Crystals of space group Pmm2 that contain sulfur and their formation energies

Below are 15 crystals of space group Pmm2 that contain sulfur. We calculated their formation energies with LDA, using GPAW. The mean atomic mass is taken from the formula. It is not a result of the calculations.

| crystal | mean atomic mass (u) | formation energy (eV/atom) |
|---|---|---|
| NaTiSeS | 45 | -1.0499 |
| KTiSeS | 49 | -1.0852 |
| Be2Cd2SeS3 | 52 | -0.7939 |
| Mg2Cd2SeS3 | 56 | -1.0453 |
| RbTiSeS | 61 | -1.0637 |
| Zn2Cd2SeS3 | 66 | -0.7318 |
| CsTiSeS | 73 | -1.0700 |
| Cd4Se3S | 90 | -0.5756 |
| PbSnS2 | 98 | -0.5652 |
| Cd2Hg2SeS3 | 100 | -0.4553 |
| Mg2Hg2Te2SeS | 102 | -0.6259 |
| Cd4Te3S | 108 | -0.4237 |
| Zn2Hg2Te2SeS | 112 | -0.3563 |
| SnPbTeS | 121 | -0.3566 |
| Cd2Hg2Te2SeS | 124 | -0.3226 |

The formation energy is highest for Cd2Hg2Te2SeS (-0.3226 eV/atom) and lowest for KTiSeS (-1.0852 eV/atom). Compare the mean atomic mass and formation energy columns. Mostly, where the mean atomic mass is higher, the formation energy is higher too. Not all crystals follow it. CsTiSeS has a higher mean atomic mass than Be2Cd2SeS3, 73 u versus 52 u. Its formation energy, however, is lower: -1.0700 eV/atom versus -0.7939 eV/atom.